### Elastic constant C11, shear modulus, bulk modulus and minimum optical phonon frequency of crystals that contain chlorine

For 17 crystals that contain chlorine I computed the elastic constant C11, shear modulus, bulk modulus and minimum optical phonon frequency using PBEsol as implemented in VASP. The values are collected below.

```
crystal               C11 (GPa)  shear modulus (GPa)  bulk modulus (GPa)  min. optical phonon at Γ (cm⁻¹)
CuAgCl2 (P4/mmm)           73.6                  8.1               63.70                           -89.30
Ag2ICl (P3m1)              41.8                  4.4               34.11                            17.09
Cs2YAgCl6 (P4/mmm)         65.7                 10.5               21.96                            19.84
In3Br2Cl (P-6m2)           18.1                  3.6               18.21                            23.10
Cs5Br4Cl (I4/m)            27.2                  5.9               12.99                            32.61
Cs3BrCl2 (P-6m2)           17.9                  5.7               13.69                            34.78
Li2Ag2BrCl3 (R3m)          54.6                 11.0               40.21                            34.84
KPb2PCl2 (P-6m2)           49.1                 15.5               34.70                            42.39
Cs2WCl6 (Fm-3m)            19.0                  6.4               12.42                            50.36
Na2InH4ClO4 (P4/nmm)       43.1                 12.7               30.61                            53.64
Sr3PCl3 (Pm-3m)            91.3                 23.6               37.30                            56.80
Rb2PtCl4 (P4/mmm)          24.1                  7.6               12.85                            63.32
Sr2H2BrCl (P4mm)           78.1                 22.8               39.65                            90.38
YClO (P4/nmm)             170.3                 39.1               86.85                            98.54
Na2HCl (R-3m)              40.3                 14.0               23.44                           127.61
HfBN2Cl (I-4m2)           181.0                 31.6              151.89                           158.71
Li2HCl (R-3m)              68.7                 22.1               32.93                           221.86
```

The minimum optical phonon frequency ranges from -89.30 cm⁻¹ for CuAgCl2 to 221.86 cm⁻¹ for Li2HCl. There is a tendency for the shear modulus to be higher in crystals whose minimum optical phonon frequency is higher, but it does not hold for every pair. Cs3BrCl2 does not fit this: its minimum optical phonon frequency is higher than that of CuAgCl2 (34.78 cm⁻¹ against -89.30 cm⁻¹), yet its shear modulus is lower (5.7 GPa against 8.1 GPa). For the 4 entries that contain silver, the mean minimum optical phonon frequency comes to -4.38 cm⁻¹, compared with 81.08 cm⁻¹ for all others. A negative value in this table of phonon frequencies stands for an imaginary frequency. I take that to mean the structure is not stable in this form.